Computed distance to the site's neighbours, substitution energy and change in volume per atom of indium-doped crystals that contain sulfur

The table lists 9 indium-doped crystals that contain sulfur. For each, it gives the distance to the site's neighbours, substitution energy and change in volume per atom. The values were calculated with PBE in the unnamed code.

| crystal | crystal structure | defect | mean distance to neighbours (Å) | substitution energy (eV) | change in volume (%) |
|---|---|---|---|---|---|
| MgZn2S3 | R3m | In-doped, cell of 48 atoms | 2.614 | 1.70 | 1.9 |
| ReMoTe2S2 | Imm2 | In-doped, cell of 24 atoms | 2.677 | 1.70 | 7.1 |
| CdSO4 | Pmn2_1 | In-doped, cell of 24 atoms | 2.458 | 0.83 | 2.7 |
| CdS | wurtzite | In-doped, cell of 36 atoms | 2.558 | 0.80 | 1.1 |
| SnS2 | Fd-3m | In-doped, cell of 24 atoms | 2.655 | 0.76 | 0.4 |
| Pb6Te2SeS3 | P2/m | In-doped, cell of 24 atoms | 3.107 | 0.59 | -0.6 |
| Ga2HgS4 | I-4 | In-doped, cell of 35 atoms | 2.584 | 0.03 | 1.6 |
| Cd2Hg2SeS3 | R3m | In-doped, cell of 32 atoms | 2.583 | -0.62 | 0.8 |
| HgS | wurtzite | In-doped, cell of 36 atoms | 2.532 | -0.77 | 0.8 |

A higher substitution energy generally went with a larger change in volume per atom. This was a tendency, not a strict rule. The tendency failed for In-doped Pb6Te2SeS3 and In-doped HgS. In-doped Pb6Te2SeS3 had a higher substitution energy (0.59 eV against -0.77 eV). But its change in volume per atom of -0.6 % was smaller than the 0.8 % of In-doped HgS. In-doped SnS2 was another exception. Its substitution energy was higher than that of In-doped Ga2HgS4 (0.76 eV against 0.03 eV). Yet its change in volume per atom was smaller than that of In-doped Ga2HgS4 (0.4 % against 1.6 %). The change in volume per atom ranged from -0.6 % for In-doped Pb6Te2SeS3 to 7.1 % for In-doped ReMoTe2S2. Neutral defects were used. Each energy counted atoms as exchanged with the pure elements.